Point defects in crystals that contain calcium and their calculated maximum atomic spin moment and maximum gap near the Fermi level

We collect here the maximum atomic spin moment and maximum gap near the Fermi level of 7 point defects in crystals that contain calcium. Each value was computed with HSE06 using the unnamed plane-wave code. All calculations start from structures that had been relaxed with PBEsol.

| crystal | crystal structure | defect | max. spin moment of an atom (μB) | max. gap near the Fermi level (eV) |
|---|---|---|---|---|
| Ca2GeO4 | P2_1/c | Cl-doped, cell of 28 atoms | 0.1 | 2.26 |
| SrCaTi2O6 | I-42m | Sr vacancy, cell of 39 atoms | 0.2 | 3.02 |
| SrCaF4 | P4/mmm | Ca vacancy, cell of 47 atoms | 0.2 | 8.56 |
| CaZnO2 | P3m1 | Ag-doped, cell of 48 atoms | 0.3 | 2.01 |
| Ca4GeN4 | P2_1/c | Al-doped, cell of 36 atoms | 0.3 | 1.70 |
| Ca3SiO5 | R3m | Ca vacancy (site 1 of 3), cell of 26 atoms | 0.8 | 3.43 |
| Ca2Ti2MnO8 | C2/m | F interstitial, cell of 27 atoms | 2.5 | 2.58 |

The maximum atomic spin moment ranges from 0.1 μB for Cl-doped Ca2GeO4 to 2.5 μB for the F interstitial in Ca2Ti2MnO8. Knowing the maximum gap near the Fermi level of a crystal in this table says little about its maximum atomic spin moment.